In SIESTA, with LDA, the minimum direct gap and volume per atom were calculated for 6 crystals of space group P-3m1, and the table reports the results. From the formula alone follows the mean atomic mass, which is therefore not a calculated quantity.

```
crystal    minimum direct gap (eV)  mean atomic mass (u)  volume per atom (Å³)
Al2InN3                      3.173                  35.1                   9.6
CaZn2N2                      1.104                  39.8                  11.7
CaZn2P2                      1.117                  46.6                  18.0
CaZn2As2                     0.548                  64.1                  19.7
Sr3SeS2                      2.646                  67.7                  26.9
GaAu2BiO4                    1.044                  92.1                  14.1
```

At 26.9 Å³, the volume per atom of Sr3SeS2 is the largest in the set. That of Al2InN3, 9.6 Å³, is the smallest. In general, a higher mean atomic mass goes with a larger volume per atom in this table. With a mean atomic mass of 92.1 u, GaAu2BiO4 exceeds CaZn2As2 (64.1 u) in this respect, yet the volume per atom of GaAu2BiO4, 14.1 Å³, is smaller than that of CaZn2As2, 19.7 Å³. Along the series CaZn2N2 11.7 Å³, CaZn2P2 18.0 Å³, CaZn2As2 19.7 Å³, where one element moves down its group, the volume per atom rises at each step.